The table lists the mean nearest-neighbour distance and formation energy of 12 crystals that contain magnesium, calculated with PBEsol in the unnamed plane-wave code. The formula alone fixes the mean atomic mass, so it is not a calculated result.

| crystal | structure | mean nearest-neighbour distance (Å) | mean atomic mass (u) | formation energy (eV/atom) |
|---|---|---|---|---|
| Mg4TeSe2S | Pm | 2.54 | 51.85 | −1.16 |
| MgWO4 | P2/c | 1.88 | 45.36 | −2.50 |
| MgNiO3 | R-3 | 1.89 | 26.20 | −1.57 |
| MgZn3S4 | P-43m | 2.34 | 43.59 | −0.97 |
| Mg2Pb2Te3Se | Pmmm | 3.02 | 115.60 | −0.59 |
| MgCdS2 | P3m1 | 2.47 | 50.21 | −1.03 |
| MgCd2TeO6 | Fm-3m | 2.08 | 47.27 | −1.26 |
| Mg3Zn2HgO6 | P3m1 | 1.99 | 41.69 | −1.83 |
| MgAlInO4 | R3m | 1.94 | 32.87 | −2.45 |
| Mg3Pt3As4 | P-43m | 2.54 | 95.78 | −0.30 |
| MgHg3S2O2 | P3m1 | 2.29 | 90.27 | −0.58 |
| BaMgAl3 | I-4m2 | 2.88 | 48.52 | −0.20 |

A larger mean nearest-neighbour distance tends to go with a higher formation energy. Mg4TeSe2S and MgHg3S2O2 go against this tendency: Mg4TeSe2S has the larger mean nearest-neighbour distance (2.54 Å against 2.29 Å), yet its formation energy is lower (−1.16 eV/atom against −0.58 eV/atom). The formation energy ranges from −2.50 eV/atom for MgWO4 to −0.20 eV/atom for BaMgAl3.